# Crystals of space group I-42m and their maximum atomic spin moment and band gap

The table below covers 6 crystals of space group I-42m. The maximum atomic spin moment and band gap in it were calculated with HSE06, using VASP. The structures weren't relaxed again. They had been relaxed with PBE before. The mean atomic mass isn't something we calculated. It follows directly from the formula.

| crystal | mean atomic mass (u) | max. spin moment of an atom (μB) | band gap (eV) |
|---|---|---|---|
| NaMn2InSe4 | 70.4 | 4.45 | 2.678 |
| NaMn2InTe4 | 94.8 | 4.45 | 2.417 |
| MnGa2Se4 | 72.9 | 4.44 | 1.795 |
| LiMn2InTe4 | 92.8 | 4.43 | 2.296 |
| Mn2InCuTe4 | 99.8 | 4.42 | 1.745 |
| NaMn2InS4 | 47.0 | 4.41 | 3.191 |

Among these crystals, NaMn2InS4 has the largest band gap, 3.191 eV, while Mn2InCuTe4 has the smallest, 1.745 eV. If you sort by mean atomic mass, the band gap mostly goes down, so a higher mean atomic mass tends to come with a smaller band gap. Against the trend, NaMn2InTe4 has a higher mean atomic mass than MnGa2Se4, 94.8 u against 72.9 u, and a band gap that is larger, 2.417 eV against 1.795 eV. The 3 crystals that contain sodium have a mean band gap of 2.762 eV, and the rest have one of 1.945 eV. In the series NaMn2InS4 3.191 eV, NaMn2InSe4 2.678 eV, NaMn2InTe4 2.417 eV, one element is swapped for the next one down its group, and the band gap decreases at each step.

These calculations do not settle whether the crystals can be made. Some of them have only ever existed on paper.